The table covers 20 crystals that contain cadmium. Its columns give the effective hole mass, band gap and effective electron mass, as calculated with LDA in GPAW 26.7.0. All structures were first relaxed with PBEsol. The values were then calculated on these structures. The mean atomic mass was not computed in the calculations. It is derived from the formula.

| crystal | structure | hole mass (mₑ) | band gap (eV) | electron mass (mₑ) | mean atomic mass (u) |
|---|---|---|---|---|---|
| Rb2ZnCdH4I6O2 | P1 | 0.83 | 2.55 | 0.294 | 71.63 |
| Mg2Zn3CdS6 | P31m | 0.49 | 1.99 | 0.180 | 45.79 |
| MgCdSn2O6 | R3 | 2.17 | 1.68 | 0.227 | 47.01 |
| Be3CdTe4 | Cm | 0.35 | 1.64 | 0.427 | 81.23 |
| Mg3Zn2CdO6 | P1 | 0.94 | 1.60 | 0.257 | 34.34 |
| Mg3Cd3SeS5 | P3m1 | 0.49 | 1.46 | 0.166 | 54.12 |
| MgCdTe2 | P-4m2 | 0.25 | 1.27 | 0.109 | 97.98 |
| Mg2ZnCdTe4 | Cm | 0.33 | 1.27 | 0.120 | 92.10 |
| MgBeCd2Se4 | Pmm2 | 0.27 | 1.26 | 0.127 | 71.75 |
| MgCdSe2 | P3m1 | 0.31 | 1.16 | 0.109 | 73.66 |
| Zn2CdSn3O6 | Cm | 0.34 | 1.12 | 0.200 | 57.94 |
| Zn3Cd3SeS5 | P3m1 | 0.31 | 1.05 | 0.115 | 64.39 |
| Ga2CdO4 | Cc | 0.88 | 0.98 | 0.199 | 45.12 |
| ZnCd2Sn3O6 | Cm | 0.31 | 0.97 | 0.187 | 61.86 |
| MgZnCd2Te4 | Cm | 0.24 | 0.90 | 0.083 | 103.11 |
| CdS | P6_3mc | 0.27 | 0.88 | 0.101 | 72.23 |
| MgZn4CdO6 | P3 | 0.50 | 0.86 | 0.164 | 41.19 |
| AlCd2AgTe4 | I-42m | 0.20 | 0.73 | 0.069 | 108.76 |
| MgZn3Cd2O6 | R3 | 0.41 | 0.62 | 0.134 | 45.10 |
| Mg2ZnCdO4 | P4mm | 0.64 | 0.59 | 0.250 | 36.30 |

Most crystals with a larger effective electron mass also show a larger effective hole mass. Compare Be3CdTe4 and Ga2CdO4. The effective electron mass is 0.427 mₑ for Be3CdTe4 and 0.199 mₑ for Ga2CdO4. The effective hole mass is 0.35 mₑ for Be3CdTe4 and 0.88 mₑ for Ga2CdO4. So Be3CdTe4 has the larger effective electron mass but the smaller effective hole mass. An additional exception involves Zn2CdSn3O6 and MgZn4CdO6. Zn2CdSn3O6 has a larger effective electron mass, with 0.200 mₑ against 0.164 mₑ for MgZn4CdO6. Its effective hole mass of 0.34 mₑ is nevertheless smaller than the 0.50 mₑ of MgZn4CdO6. The effective hole mass of MgCdSn2O6 is 2.17 mₑ. This is the largest value in the table. The effective hole mass of AlCd2AgTe4 is the smallest, at 0.20 mₑ. The 3 crystals that contain tin have a mean effective hole mass of 0.94 mₑ. The others have a mean of 0.45 mₑ.